For 13 crystals of four elements, we calculated the effective electron mass, formation energy and refractive index with r2SCAN+D3(BJ)-ATM, using the unnamed plane-wave code. The results are collected in the table.

| crystal | electron mass (mₑ) | formation energy (eV/atom) | long-wavelength refractive index |
|---|---|---|---|
| Zn2SiGeP4 (I-4) | 0.51 | -0.343 | 3.161 |
| BaSrZr2O6 (I-42m) | 0.71 | -3.627 | 2.091 |
| Mg4SiSnO8 (F-43m) | 0.36 | -2.759 | 1.778 |
| Hf2SiSnO8 (I-4m2) | 0.58 | -3.000 | 2.001 |
| Sr2HfSiO6 (Fm-3m) | 0.73 | -3.437 | 1.983 |
| LuYV2O8 (I-4) | 2.67 | -3.275 | 2.175 |
| YV2GaO8 (I-4) | 3.53 | -2.678 | 2.318 |
| AlGaI6O18 (P3) | 0.80 | -0.859 | 1.968 |
| Zn2SiSnO6 (R3) | 0.28 | -2.028 | 2.005 |
| Y2InCu3O6 (C2/m) | 0.75 | -2.161 | 2.185 |
| AlCdNO (Pmc2_1) | 0.24 | -1.501 | 2.173 |
| LaLuGa2O6 (R32) | 0.44 | -2.945 | 2.107 |
| Ca2AsH3O6 (P-62m) | 0.58 | -1.796 | 1.865 |

The refractive index ranges from 1.778 for Mg4SiSnO8 to 3.161 for Zn2SiGeP4. No clear connection between the effective electron mass and the refractive index can be seen in this table.